Computed densities of states near the Fermi level for a set of crystals of space group P3m1

The following values of densities of states near the Fermi level for 13 crystals of space group P3m1 are calculated, not measured. The calculations used PBE as implemented in Quantum ESPRESSO 7.5. These calculations start from structures that had already been relaxed with PBEsol. The mean atomic mass is not a calculated result but follows directly from the formula.

| crystal | mean atomic mass (u) | DOS within 0.2 eV of the Fermi level (states/eV per atom) |
|---|---|---|
| TaMoCN | 75.73 | 0.260 |
| BaCd2SbP | 102.98 | 0.033 |
| Al3NiRhIr | 72.46 | 0.532 |
| Si7Sn | 39.41 | 0.090 |
| HfNbRuN3 | 69.08 | 0.342 |
| Ti2TaWN4 | 64.57 | 0.402 |
| MnFe2PtGe2 | 84.49 | 0.701 |
| Al3NiPtRh | 72.94 | 0.514 |
| Al3NiCuRu | 50.71 | 0.513 |
| HfVWC3 | 74.88 | 0.455 |
| InCoAu2 | 141.92 | 0.865 |
| CdSnTeSe | 109.42 | 0.055 |
| Al3CuIrMo3 | 78.07 | 0.540 |

No clear trend links the density of states near the Fermi level to the mean atomic mass among these crystals. It should be borne in mind that such calculations do not establish whether all of these crystals can be made. Some are only on paper.